### Computed mean nearest-neighbour distance and maximum zone-centre phonon frequency without LO shift for a set of crystals of the CsCl type

The following table collects mean nearest-neighbour distance and maximum zone-centre phonon frequency without LO shift for 8 crystals of the CsCl type. These are calculated values, obtained with rev-vdW-DF2 using VASP.

```
crystal  mean nearest-neighbour distance (Å)  max. phonon at Γ, no LO shift (cm⁻¹)
LuMg                                    3.20                                   224
MgSc                                    3.09                                   262
MgAg                                    2.86                                   203
NbW                                     2.79                                   233
ZnAu                                    2.74                                   135
WMo                                     2.74                                   183
FePd                                    2.62                                   173
CuW                                     2.62                                   201
```

If we compare the maximum zone-centre phonon frequency without LO shift with the mean nearest-neighbour distance, we see a general tendency for a higher maximum zone-centre phonon frequency without LO shift to come with a larger mean nearest-neighbour distance. The tendency is not without exceptions. Compare CuW with ZnAu: the maximum zone-centre phonon frequency without LO shift of CuW, 201 cm⁻¹, is higher than the 135 cm⁻¹ of ZnAu, and yet the mean nearest-neighbour distance of CuW, 2.62 Å, is smaller than that of ZnAu, 2.74 Å.